The density and volume per atom in this table rest on calculations with LDA in SIESTA 5.4.2 and cover 10 crystals of space group R3m. The calculations do not produce the mean atomic mass. The formula alone determines it.

| crystal | density (g/cm³) | mean atomic mass (u) | volume per atom (Å³) |
|---|---|---|---|
| Zn5Te4Se | 5.88 | 92 | 25.885 |
| Ga2In3As3P2 | 5.20 | 77 | 24.590 |
| Ga4SbAs3 | 5.43 | 78 | 23.893 |
| Al2TeSe2 | 5.01 | 68 | 22.488 |
| GaS | 4.09 | 51 | 20.648 |
| AlGa3AsP3 | 4.06 | 50 | 20.641 |
| ZnAlPS | 3.28 | 39 | 19.652 |
| Sn3C2 | 6.62 | 76 | 19.070 |
| MoSeS | 6.27 | 69 | 18.263 |
| Ti7NbC4 | 5.14 | 40 | 12.819 |

No crystal here exceeds Zn5Te4Se in volume per atom (25.885 Å³), and none falls below Ti7NbC4 (12.819 Å³). The table shows a tendency for the volume per atom to be larger when the mean atomic mass is higher.

Against the trend, the volume per atom of Sn3C2 is smaller than that of GaS, 19.070 Å³ against 20.648 Å³, although its mean atomic mass is higher, 76 u against 51 u. Averaged over the 3 crystals that contain arsenic, the volume per atom is 23.041 Å³. The remaining crystals average 19.832 Å³.

LDA usually gives volumes slightly smaller than measured, and so densities slightly too high.